The table below lists the density of states near the Fermi level, substitution energy and distance to the site's neighbours of 13 arsenic-doped crystals that contain germanium, all calculated with r2SCAN in the unnamed plane-wave code.

| crystal | crystal structure | defect | DOS within 0.4 eV of the Fermi level (states/eV per atom) | substitution energy (eV) | mean distance to neighbours (Å) |
|---|---|---|---|---|---|
| Si4GeC3 | Amm2 | As-doped, cell of 32 atoms | 0.097 | −0.66 | 2.26 |
| V3Ge | Pm-3n | As-doped, cell of 32 atoms | 1.151 | −0.63 | 2.64 |
| ZrTiSi2Ge2 | C2 | As-doped, cell of 36 atoms | 0.313 | −0.45 | 2.99 |
| BaIrGe | P4/nmm | As-doped, cell of 48 atoms | 0.524 | −0.43 | 2.45 |
| TiSiGe | F222 | As-doped, cell of 36 atoms | 0.328 | −0.17 | 2.76 |
| Si5Ge3C2 | Cm | As-doped, cell of 30 atoms | 0.111 | 0.00 | 2.35 |
| FeGe2 | I4/mcm | As-doped, cell of 24 atoms | 0.413 | 0.00 | 2.93 |
| Si4GeC2 | R3m | As-doped, cell of 42 atoms | 0.171 | 0.10 | 2.31 |
| Si3GeC2 | Cmc2_1 | As-doped, cell of 24 atoms | 0.169 | 0.25 | 2.34 |
| Ge | R-3 | As-doped, cell of 32 atoms | 0.164 | 0.26 | 2.55 |
| Ni2Pd2SiGe3 | Pm | As-doped, cell of 32 atoms | 0.337 | 0.40 | 2.58 |
| GaIn3GeTe5 | Imm2 | As-doped, cell of 30 atoms | 0.367 | 0.43 | 2.79 |
| Ni4Si3Ge | R3 | As-doped, cell of 32 atoms | 0.359 | 0.62 | 2.49 |

The substitution energy is highest for As-doped Ni4Si3Ge, at 0.62 eV, and lowest for As-doped Si4GeC3, at −0.66 eV. Sorting the crystals by density of states near the Fermi level leaves the substitution energy scattered, so within this table the two are not clearly related. All defects considered here are neutral, and their energies are given for atoms exchanged with the pure elements.